# Crystals of space group P6_3/mmc: Fermi velocities

This table contains 7 crystals of space group P6_3/mmc with their Fermi velocities, calculated with PBEsol in Elk. All structures had been relaxed beforehand using r2SCAN. Mean atomic mass is derived from the formula, not from the calculations.

\begin{tabular}{lrr}
\hline
crystal & mean atomic mass (u) & mean Fermi velocity (×10⁵ m/s) \\
\hline
Al & 27 & 12.851 \\
Ge & 73 & 12.411 \\
TaC & 96 & 6.506 \\
TaAs & 128 & 4.810 \\
YS & 60 & 4.420 \\
Pd & 106 & 2.322 \\
HgSe & 140 & 2.017 \\
\hline
\end{tabular}

Crystals with a higher mean atomic mass tend to have a lower Fermi velocity. TaC departs from the tendency relative to YS: mean atomic mass 96 u against 60 u, Fermi velocity 6.506 ×10⁵ m/s against 4.420 ×10⁵ m/s. Its Fermi velocity is thus higher although its mean atomic mass is higher.